### Crystals of space group P6_3/mmc that contain germanium: shear modulus, lattice parameter a, density of states near the Fermi level and minimum optical phonon frequency

The following table gives shear modulus, lattice parameter a, density of states near the Fermi level and minimum optical phonon frequency for 8 crystals of space group P6_3/mmc that contain germanium. These are calculated values, obtained with the unnamed code at the PBEsol level.

```
crystal,shear modulus (GPa),a (Å),DOS within 0.2 eV of the Fermi level (states/eV per atom),min. optical phonon at Γ (cm⁻¹)
Sc2Ge,39.87,4.7323,1.33,119
MgScGe,49.35,4.5377,0.46,101
YMgGe,46.56,4.6162,0.46,74
Ti2InGe,46.76,3.4559,0.63,69
MnPtGe,38.51,4.2782,0.59,60
LiAuGe,23.48,4.4115,0.28,37
LiAgGe,21.71,4.4549,0.29,32
LaInGe,33.34,4.5446,0.31,-53
```

MgScGe shows the highest shear modulus in the table, at 49.35 GPa, whilst LiAgGe shows the lowest, at 21.71 GPa. Crystals whose shear modulus is higher mostly show a higher minimum optical phonon frequency as well. This does not hold for every pair. Ti2InGe has the higher shear modulus (46.76 GPa against 39.87 GPa for Sc2Ge), yet its minimum optical phonon frequency is lower: 69 cm⁻¹ against 119 cm⁻¹. A negative figure in the phonon frequency column marks an imaginary frequency. It follows that the structure is not stable in its present form.